### Results for crystals that contain bromine: minimum direct gaps

For 10 crystals that contain bromine, the minimum direct gaps were calculated with G0W0@PBEsol, using VASP, and are collected in the following table. All structures used here had first been relaxed with PBEsol. Unlike the other columns, the mean atomic mass follows from the formula and not from the calculations.

<table>
<tr><th>crystal</th><th>structure</th><th>mean atomic mass (u)</th><th>minimum direct gap (eV)</th></tr>
<tr><td>Li2BrCl</td><td>P3m1</td><td>32</td><td>7.72</td></tr>
<tr><td>Na4Br3Cl</td><td>Pm-3m</td><td>46</td><td>6.93</td></tr>
<tr><td>KBr</td><td>CsCl type</td><td>60</td><td>6.78</td></tr>
<tr><td>KBr</td><td>rock salt</td><td>60</td><td>7.09</td></tr>
<tr><td>KBr</td><td>zinc blende</td><td>60</td><td>7.25</td></tr>
<tr><td>SrBr2</td><td>fluorite</td><td>82</td><td>6.66</td></tr>
<tr><td>CsBr</td><td>rock salt</td><td>106</td><td>6.84</td></tr>
<tr><td>CsPbBr3</td><td>cubic perovskite</td><td>116</td><td>2.47</td></tr>
<tr><td>Cs3I2Br</td><td>P4/mmm</td><td>122</td><td>5.97</td></tr>
<tr><td>PbBr2</td><td>fluorite</td><td>122</td><td>3.84</td></tr>
</table>

The minimum direct gap ranges from 2.47 eV for CsPbBr3 to 7.72 eV for Li2BrCl. Where the mean atomic mass is higher, the minimum direct gap is mostly smaller. This does not hold for KBr (zinc blende) and Na4Br3Cl. The mean atomic mass of KBr (zinc blende) is higher (60 u against 46 u), but its minimum direct gap is larger, at 7.25 eV against 6.93 eV. A mean minimum direct gap of 5.09 eV is found for the 3 crystals that contain caesium, compared with 6.61 eV for the rest.